Below you'll find 8 crystals of three elements with their volume per atom and entropy at 298 K. These are calculated values. The method was PBEsol, run in Quantum ESPRESSO 7.5.

| crystal | structure | volume per atom (Å³) | entropy at 298 K (J/(K·mol of atoms)) |
|---|---|---|---|
| TaAl2B6 | R-3m | 8.70 | 13.42 |
| Sc3GaN4 | I4/mmm | 10.79 | 17.82 |
| ZrIn3N4 | Pm-3m | 12.67 | 25.33 |
| Al2SbAs | R3m | 25.92 | 30.37 |
| Li2PtSb | F-43m | 15.43 | 31.61 |
| K2HCl | P4/mmm | 27.42 | 35.45 |
| ScAlIn2 | P4/mmm | 20.20 | 35.94 |
| HfAlPd2 | Heusler | 16.00 | 40.95 |

- K2HCl has the largest volume per atom in the table, at 27.42 Å³. TaAl2B6 has the smallest, at 8.70 Å³.
- Crystals with a higher entropy at 298 K mostly have a larger volume per atom as well. It is a tendency, not a strict rule.
- Compare HfAlPd2 with Al2SbAs. HfAlPd2 has the higher entropy at 298 K of the two, 40.95 J/(K·mol of atoms) against 30.37 J/(K·mol of atoms). Its volume per atom is still smaller, 16.00 Å³ against 25.92 Å³.